Calculations with PBE+D3(BJ) in VASP provided the defect formation energy, maximum shift of a host atom, outward shift of the neighbours and gap between filled and empty levels for the 8 selenium vacancies in the following table.

```
crystal      crystal structure                                                                 defect  defect formation energy (eV)  max. shift of a host atom (Å)  mean outward shift of neighbours (Å)  gap between filled and empty levels (eV)
GeSn2Se6                  C2/m                   Se vacancy (next to 1 Ge and 2 Sn), cell of 26 atoms                           1.0                           0.34                                  0.22                                      0.00
SnSeS                   P2_1/m  Se vacancy, +1.6% biaxial strain in the (100) plane, cell of 23 atoms                           1.4                           0.44                                  0.12                                      0.44
Sb2Se3                    Pnma                             Se vacancy (3-fold site), cell of 39 atoms                           1.7                           0.64                                 -0.23                                      0.65
In2SeS                   P-6m2                                           Se vacancy, cell of 31 atoms                           2.1                           0.28                                 -0.27                                      0.55
MnBi2Te2Se2               R-3m                                           Se vacancy, cell of 27 atoms                           2.6                           0.18                                 -0.02                                      0.05
Mo4TeSe3S4                P3m1                             Se vacancy (site 1 of 3), cell of 35 atoms                           2.9                           0.04                                 -0.02                                      0.00
W4Se7S                    P3m1                             Se vacancy (site 3 of 7), cell of 35 atoms                           3.1                           0.09                                 -0.08                                      0.57
ZrHf3Se3S5                  Pm                             Se vacancy (site 3 of 3), cell of 35 atoms                           3.2                           0.36                                  0.32                                      0.00
```

Crystals with a larger outward shift of the neighbours mostly have a smaller gap between filled and empty levels. For the Se vacancy in SnSeS and the Se vacancy in Mo4TeSe3S4, the tendency is reversed. Although the Se vacancy in SnSeS has the larger outward shift of the neighbours (0.12 Å against -0.02 Å), its gap between filled and empty levels of 0.44 eV is larger than that of the Se vacancy in Mo4TeSe3S4, 0.00 eV.

Defect energies refer to neutral defects, with atoms exchanged with the pure elements.